# Crystals that contain calcium, with calculated formation energy and volume per atom

Listed here are 12 crystals that contain calcium together with their formation energy and volume per atom. The values were computed with PBEsol in VASP.

| crystal | structure | formation energy (eV/atom) | volume per atom (Å³) |
|---|---|---|---|
| CaMg2 | P6/mmm | -0.0470 | 28.14 |
| CaCdSn2P4 | I-4 | -0.2354 | 26.80 |
| SrCaNi8Sn4 | I422 | -0.3714 | 16.33 |
| Ca3HfAs2C | P-6m2 | -0.4670 | 23.43 |
| Ca2Cd2SO3 | P4/mmm | -1.7231 | 15.59 |
| Ca6As2I2Br3Cl | P-4m2 | -1.8001 | 29.89 |
| CaZn2O3 | C2 | -1.9308 | 13.34 |
| SrCaSnPbO6 | I-4 | -2.0413 | 13.62 |
| CaCO3 | P321 | -2.3530 | 12.26 |
| Ca2CdO3 | P-3m1 | -2.4207 | 13.37 |
| Ca4PdO6 | R-3c | -2.4331 | 12.47 |
| Ca3HfCrO7 | I4mm | -2.8965 | 12.52 |

The formation energy ranges from -2.8965 eV/atom for Ca3HfCrO7 to -0.0470 eV/atom for CaMg2. In general, the formation energy is higher where the volume per atom is larger. Against the tendency, Ca6As2I2Br3Cl shows a larger volume per atom than SrCaNi8Sn4 (29.89 Å³ against 16.33 Å³) together with a lower formation energy (-1.8001 eV/atom against -0.3714 eV/atom). Likewise, Ca3HfCrO7 has the larger volume per atom when compared with CaCO3, with 12.52 Å³ against 12.26 Å³. Its formation energy is nevertheless lower: -2.8965 eV/atom for Ca3HfCrO7 and -2.3530 eV/atom for CaCO3. Averaged over the 7 crystals that contain oxygen, the formation energy is -2.2569 eV/atom, against -0.5842 eV/atom for the remaining crystals.